We calculated the maximum atomic spin moment and formation energy of 10 crystals of space group Cmmm. The method was PBEsol, and the program was the unnamed code. The results are in the table. The mean atomic mass came from the formula alone, not from the calculations.

| crystal | max. spin moment of an atom (μB) | formation energy (eV/atom) | mean atomic mass (u) |
|---|---|---|---|
| LaGdCuO4 | 6.8 | -2.6909 | 60.5 |
| VMnO4 | 2.3 | -2.1087 | 28.3 |
| NbFeO4 | 3.6 | -2.0561 | 35.5 |
| ZrHf2VN4 | 0.9 | -1.6729 | 69.4 |
| Mn3Co2RuGe6 | 1.8 | -0.1748 | 68.3 |
| Fe7Pt | 2.7 | -0.0138 | 73.2 |
| Cr5Fe | 1.3 | 0.0594 | 52.6 |
| CoNiPd2 | 2.0 | 0.0615 | 82.6 |
| CoMo7 | 1.3 | 0.0942 | 91.3 |
| Mn3Co2NiPb6 | 2.4 | 0.2834 | 132.0 |

The formation energy ranged from -2.6909 eV/atom for LaGdCuO4 to 0.2834 eV/atom for Mn3Co2NiPb6. We saw a tendency in the table. Where the formation energy was higher, the mean atomic mass was mostly higher too. An exception appeared with Cr5Fe. Its formation energy of 0.0594 eV/atom exceeded the -1.6729 eV/atom of ZrHf2VN4. Its mean atomic mass of 52.6 u was nonetheless lower than that of ZrHf2VN4, which was 69.4 u. NbFeO4 was another exception. Its formation energy was higher than that of LaGdCuO4 (-2.0561 eV/atom against -2.6909 eV/atom). Yet its mean atomic mass was lower than that of LaGdCuO4 (35.5 u against 60.5 u). The mean formation energy was -2.2852 eV/atom for the 3 crystals that contain oxygen. It was -0.1947 eV/atom for all other crystals.